# Table of point defects in crystals that contain germanium with their distance to the site's neighbours, substitution energy and change in volume per atom

I calculated the distance to the site's neighbours, substitution energy and change in volume per atom for 20 point defects in crystals that contain germanium with MACE-MPA-0+D3(BJ), using MACE 0.3.16, and put the results in the table below.

```
crystal     crystal structure                      defect  mean distance to neighbours (Å)  substitution energy (eV)  change in volume (%)
MgGeP2                 Pna2_1  Si-doped, cell of 32 atoms                            2.244                      -0.5                  -0.7
CdGeAs2                 I-42d  Si-doped, cell of 32 atoms                            2.374                      -0.2                  -0.8
Co8Si7Ge                   R3  Fe-doped, cell of 32 atoms                            2.510                      -0.1                  -0.2
MgTiAu2Ge2                R3m  Si-doped, cell of 24 atoms                            2.861                       0.0                  -0.7
CdGeP2                  I-42d   B-doped, cell of 32 atoms                            2.021                       0.5                  -3.5
GeSnS4                   P3m1  In-doped, cell of 24 atoms                            2.586                       0.5                  -0.3
SiGeO4                 I4_1md  Ga-doped, cell of 36 atoms                            1.938                       0.6                   0.2
SiGe5                    P3m1  In-doped, cell of 24 atoms                            2.580                       0.7                   2.6
BaHgGeSe4                Ama2   B-doped, cell of 28 atoms                            2.075                       1.0                  -2.1
CdCu2GeSe4              I-42m  Sb-doped, cell of 32 atoms                            2.591                       1.3                   1.1
ZnGeO3                   Pnma  In-doped, cell of 40 atoms                            2.121                       1.4                   3.2
GeO2                 P4_2/mnm   B-doped, cell of 24 atoms                            1.985                       1.5                  -0.2
SiGe5N8                    Pm   S-doped, cell of 28 atoms                            2.193                       1.7                   3.9
Mg3ZnGe2O8               R-3m  In-doped, cell of 28 atoms                            2.035                       1.9                   3.4
Si3Ge3N8                   Pm   S-doped, cell of 28 atoms                            2.121                       2.3                   3.4
Si2GeN4                P2_1/m   S-doped, cell of 28 atoms                            2.142                       2.5                   3.4
Ge3N4                  P6_3/m   C-doped, cell of 28 atoms                            1.862                       2.5                   0.7
Zr3GeO8                 I-42m   S-doped, cell of 24 atoms                            2.469                       4.1                   5.4
GeTe2O6                P2_1/c   P-doped, cell of 36 atoms                            2.387                       4.8                   1.9
ZrSiGe2O8                C2/m  Bi-doped, cell of 48 atoms                            2.149                       7.4                   1.1
```

There is a general tendency for the change in volume per atom to be larger where the substitution energy is higher, with some exceptions. A case that breaks the pattern is Bi-doped ZrSiGe2O8. Its substitution energy is higher than that of S-doped SiGe5N8 (7.4 eV vs. 1.7 eV), and still its change in volume per atom is smaller, 1.1 % against 3.9 % for S-doped SiGe5N8. The highest substitution energy here belongs to Bi-doped ZrSiGe2O8, at 7.4 eV. The lowest substitution energy belongs to Si-doped MgGeP2, at -0.5 eV. For the 7 crystals that contain oxygen, the mean substitution energy is 3.1 eV. For all the others it is 0.9 eV. All defects here are neutral. Their energies assume atoms are exchanged with the pure elements.